Below are 12 crystals of space group C2/c that contain oxygen with their minimum direct gaps. The values come from LAK calculations in VASP 6.6.1. The geometries used here come from relaxations with PBEsol. Unlike the other columns, the mean atomic mass comes directly from the formula.

| crystal | minimum direct gap (eV) | mean atomic mass (u) |
|---|---|---|
| Sn2TeO5 | 1.91 | 55.6 |
| KSbO2 | 2.34 | 48.2 |
| CsSbO2 | 2.84 | 71.7 |
| SbO2 | 2.98 | 51.3 |
| Pb2TeO5 | 3.06 | 77.7 |
| Ba2TeO5 | 3.33 | 60.3 |
| Sr2TeO5 | 3.51 | 47.9 |
| Ca2TeO5 | 3.55 | 36.0 |
| MgGeO3 | 3.73 | 29.0 |
| LiNbO3 | 4.23 | 29.6 |
| ScTaO4 | 4.55 | 48.3 |
| MgSiO3 | 5.80 | 20.1 |

Where the minimum direct gap is larger, the mean atomic mass is mostly lower. Compare Ba2TeO5 with KSbO2: the minimum direct gap is 3.33 eV and 2.34 eV respectively, so Ba2TeO5 has the larger minimum direct gap, yet its mean atomic mass is higher (60.3 u against 48.2 u). Likewise, Pb2TeO5 and Sn2TeO5 do not follow the pattern. Pb2TeO5 has the larger minimum direct gap, 3.06 eV against 1.91 eV. Its mean atomic mass, however, is higher than the one obtained for Sn2TeO5: 77.7 u compared with 55.6 u. The minimum direct gap decreases steadily down the group in Ca2TeO5 3.55 eV, Sr2TeO5 3.51 eV, Ba2TeO5 3.33 eV.